For 11 crystals that contain strontium, the band gap and mean nearest-neighbour distance below were calculated with PBE in CP2K.

```
crystal     structure  band gap (eV)  mean nearest-neighbour distance (Å)
SrZrHfPbO6        R3m            3.4                                2.166
Ba3SrZr2O8       Amm2            3.1                                2.266
BaSr2Ti3O9     P4/mmm            1.7                                2.143
Sr2AlSbO6       Fm-3m            1.5                                2.111
SrSn2PbO6        Amm2            1.1                                2.198
SrZn2As2        P-3m1            0.2                                2.693
Sr6BiSbN2       Fm-3m            0.2                                2.840
SrPd2Ge2       I4/mmm            0.0                                2.731
Sr2RuS2O2        Imm2            0.0                                2.328
SrSi2          P4_332            0.0                                2.685
SrZrNi4Si4       P4mm            0.0                                2.434
```

As a rule, a larger mean nearest-neighbour distance goes with a smaller band gap in this table. One exception: SrZn2As2 has a larger mean nearest-neighbour distance than Sr2RuS2O2 (2.693 Å against 2.328 Å), while its band gap is larger (0.2 eV against 0.0 eV). For SrZrHfPbO6 and BaSr2Ti3O9, the mean nearest-neighbour distance is close (2.166 Å, 2.143 Å), while the band gap is not (3.4 eV, 1.7 eV). The band gap averages 1.8 eV over the 6 crystals that contain oxygen and 0.1 eV over all others.